Crystals that contain gallium: effective electron mass and mean nearest-neighbour distance

Here 18 crystals that contain gallium appear with their effective electron mass and mean nearest-neighbour distance, each computed with PBE+D3(BJ) using VASP 6.6.1.

| crystal | structure | electron mass (mₑ) | mean nearest-neighbour distance (Å) |
|---|---|---|---|
| Ga8TeSe6S | Cm | 0.12 | 2.46 |
| GaIn2Se3 | Cm | 0.07 | 2.58 |
| GaIn3S6 | R3 | 0.07 | 2.49 |
| Al3GaB4N8 | Pmm2 | 0.63 | 1.58 |
| Ga3InSe3S | P3m1 | 0.12 | 2.48 |
| AlGaS3 | R3c | 0.19 | 2.37 |
| Ga4Se3S | P-6m2 | 0.16 | 2.43 |
| Ga3Se3N | P-62m | 0.25 | 2.06 |
| GaInSeS | R3m | 0.12 | 2.51 |
| Ga2In2Se3S | P3m1 | 0.10 | 2.54 |
| Ga4TeSe3 | Cm | 0.11 | 2.48 |
| GaB3PN3 | Cm | 0.64 | 1.55 |
| Ga4TeSe2S | R3m | 0.12 | 2.47 |
| GaB3PN3 | Pmm2 | 0.55 | 1.55 |
| Ga4In4Se5S3 | Pm | 0.12 | 2.48 |
| GaCuCl4 | P2/m | 0.68 | 2.40 |
| GaCuAsCl | I2_12_12_1 | 0.10 | 2.38 |
| Al3GaTe2SeS | P3m1 | 0.45 | 2.51 |

Nearly equal mean nearest-neighbour distances, 2.47 Å for Ga4TeSe2S and 2.51 Å for Al3GaTe2SeS, come with effective electron masses that differ clearly, 0.12 mₑ and 0.45 mₑ. In most pairs of crystals, the one with the larger mean nearest-neighbour distance has the smaller effective electron mass. Compare Al3GaTe2SeS with GaCuAsCl: Al3GaTe2SeS has the larger mean nearest-neighbour distance (2.51 Å versus 2.38 Å) but the larger effective electron mass (0.45 mₑ versus 0.10 mₑ).